Scope: 6 crystals of space group Pm that contain tellurium. Quantities: effective hole mass and lattice parameter b. Method: r2SCAN+D3(BJ), run in the unnamed code.

```
crystal      hole mass (mₑ)  b (Å)
BiSb3Te6               0.11   4.30
Bi2Sb2Te5Se            0.14   4.29
Y2Bi2Te3S3             0.54   4.17
Bi4Te2SeS3             0.85   4.17
Al2Bi2Te3S3            0.47   3.88
W4Te3Se5               1.04   3.39
```

As a rule, the lattice parameter b is smaller for the crystals whose effective hole mass is larger. Compare Bi4Te2SeS3 and Al2Bi2Te3S3. The effective hole mass is 0.85 mₑ for Bi4Te2SeS3 and 0.47 mₑ for Al2Bi2Te3S3, and the lattice parameter b is 4.17 Å for Bi4Te2SeS3 and 3.88 Å for Al2Bi2Te3S3. The crystal with the larger effective hole mass thus has the larger lattice parameter b, against the tendency. Of all entries, BiSb3Te6 has the largest lattice parameter b (4.30 Å). The smallest belongs to W4Te3Se5 (3.39 Å).